### Table of elastic constant C11, transverse speed of sound and c-axis lattice thermal conductivity at 300 K for crystals of space group P3m1

Below are the elastic constant C11, transverse speed of sound and c-axis lattice thermal conductivity at 300 K of 8 crystals of space group P3m1, all calculated with PET-MAD-S 1.6 using UPET.

```
crystal,C11 (GPa),transverse speed of sound (km/s),c-axis lattice thermal conductivity at 300 K (W/(m K))
CdHgS2,77.9,1.50,1.2
ScAlAs2,86.4,1.84,4.4
GaIn2SbAs2,88.5,2.14,9.4
Al6SbAs3P2,122.5,3.36,16.4
Ga2InP3,133.7,3.09,30.6
Al2GaP3,153.2,4.04,35.0
GaInN2,257.1,3.35,70.4
ScAlGaN3,484.6,5.31,9.5
```

At the top of the transverse speed of sound range is ScAlGaN3 with 5.31 km/s, and at the bottom is CdHgS2 with 1.50 km/s. The elastic constant C11 and the transverse speed of sound tend to move together in this set: crystals with a higher elastic constant C11 usually have a higher transverse speed of sound. An exception to this is Ga2InP3. Its elastic constant C11 (133.7 GPa) is higher than that of Al6SbAs3P2 (122.5 GPa), yet its transverse speed of sound (3.09 km/s) is lower than the 3.36 km/s of Al6SbAs3P2. I split the table into the 5 crystals that contain gallium and the others. The mean transverse speed of sound is 3.59 km/s in the first group and 2.23 km/s in the second.